# Crystals that contain vanadium compared by density of states near the Fermi level, maximum atomic spin moment and degree of spin polarisation near the Fermi level

VASP 6.6.1 calculations with optB88-vdW gave the density of states near the Fermi level, maximum atomic spin moment and degree of spin polarisation near the Fermi level of the 10 crystals that contain vanadium in the table. Before the property calculations, each structure was relaxed with PBE+D3(BJ).

```json
[
  {"crystal": "VReSeS3", "structure": "P3m1", "DOS within 0.2 eV of the Fermi level (states/eV per atom)": 0.730, "max. spin moment of an atom (μB)": 0.532, "degree of spin polarisation (%)": 5.4},
  {"crystal": "VMoS4", "structure": "P-6m2", "DOS within 0.2 eV of the Fermi level (states/eV per atom)": 0.330, "max. spin moment of an atom (μB)": 0.687, "degree of spin polarisation (%)": 37.3},
  {"crystal": "VMoSeS3", "structure": "P3m1", "DOS within 0.2 eV of the Fermi level (states/eV per atom)": 0.262, "max. spin moment of an atom (μB)": 0.751, "degree of spin polarisation (%)": 29.9},
  {"crystal": "VPSe4", "structure": "P-6m2", "DOS within 0.2 eV of the Fermi level (states/eV per atom)": 0.350, "max. spin moment of an atom (μB)": 0.900, "degree of spin polarisation (%)": 18.3},
  {"crystal": "VGaSe2S2", "structure": "P-6m2", "DOS within 0.2 eV of the Fermi level (states/eV per atom)": 0.708, "max. spin moment of an atom (μB)": 0.937, "degree of spin polarisation (%)": 35.9},
  {"crystal": "HfVS4", "structure": "C2/m", "DOS within 0.2 eV of the Fermi level (states/eV per atom)": 0.485, "max. spin moment of an atom (μB)": 1.000, "degree of spin polarisation (%)": 81.6},
  {"crystal": "HfVS4", "structure": "P2/m", "DOS within 0.2 eV of the Fermi level (states/eV per atom)": 0.474, "max. spin moment of an atom (μB)": 1.028, "degree of spin polarisation (%)": 84.8},
  {"crystal": "VSnSe2S2", "structure": "P3m1", "DOS within 0.2 eV of the Fermi level (states/eV per atom)": 0.399, "max. spin moment of an atom (μB)": 1.181, "degree of spin polarisation (%)": 75.7},
  {"crystal": "VPtSe4", "structure": "C2/m", "DOS within 0.2 eV of the Fermi level (states/eV per atom)": 0.413, "max. spin moment of an atom (μB)": 1.278, "degree of spin polarisation (%)": 60.6},
  {"crystal": "VPtTe4", "structure": "C2/m", "DOS within 0.2 eV of the Fermi level (states/eV per atom)": 0.547, "max. spin moment of an atom (μB)": 1.465, "degree of spin polarisation (%)": 42.2}
]
```

On the whole, the maximum atomic spin moment is larger for crystals whose degree of spin polarisation near the Fermi level is higher. An exception: HfVS4 (C2/m) has a higher degree of spin polarisation near the Fermi level than VPtTe4 (81.6 % against 42.2 %), yet its maximum atomic spin moment is smaller (1.000 μB against 1.465 μB).

A further exception is VMoS4 compared with VPSe4. The degree of spin polarisation near the Fermi level of VMoS4 (37.3 %) is higher than that of VPSe4 (18.3 %), but its maximum atomic spin moment (0.687 μB) is smaller than that of VPSe4 (0.900 μB). Of all entries, VPtTe4 reaches the largest maximum atomic spin moment, 1.465 μB, while VReSeS3 has the smallest maximum atomic spin moment, 0.532 μB. Crystals that contain sulfur (7 in the table) average 0.874 μB in maximum atomic spin moment, while the others average 1.214 μB.

Whether each of these crystals can actually be made is not settled by such calculations, and some are purely hypothetical.